**Calculated refractive index at 193 nm, extinction coefficient at 589 nm, reflectance at 589 nm and extinction coefficient at 193 nm for crystals that contain zirconium**

Below are 8 crystals that contain zirconium. For each one, the table shows the refractive index at 193 nm, extinction coefficient at 589 nm, reflectance at 589 nm and extinction coefficient at 193 nm that come out of our PBEsol (shifted to the HSE06 gap) calculations in VASP 6.6.1.

```
crystal         structure  refractive index at 193 nm  extinction coefficient at 589 nm  reflectance at 589 nm (%)  extinction coefficient at 193 nm
ZrMo2O8              C2/m                        1.93                             0.000                       13.1                             1.071
Zr2Zn2Cu3AgSe8         C2                        2.07                             0.073                       30.2                             1.765
ZrZnAg2Se4          I-42m                        1.80                             0.011                       26.3                             1.250
ZrWMoO8                Cm                        2.05                             0.000                       12.5                             1.152
ZrW2O8               C2/m                        2.34                             0.000                       11.5                             1.217
Zr2Zn2CuAg3Se8         C2                        1.94                             0.051                       28.5                             1.489
ZrZnCuAgSe4           I-4                        2.02                             0.027                       28.8                             1.691
ZrZnCu2Se4          I-42m                        2.18                             0.056                       30.3                             1.876
```

The 4 crystals that contain copper have a mean extinction coefficient at 589 nm of 0.052, and the others have one of 0.003. When the extinction coefficient at 589 nm goes up, the reflectance at 589 nm mostly goes up with it. Take Zr2Zn2Cu3AgSe8 and ZrZnCu2Se4. The extinction coefficient at 589 nm of Zr2Zn2Cu3AgSe8 is higher, 0.073 against 0.056, but its reflectance at 589 nm, 30.2 %, is lower than that of ZrZnCu2Se4, 30.3 %.

A calculation like this does not settle whether all these crystals can be made. Some of them exist only on paper.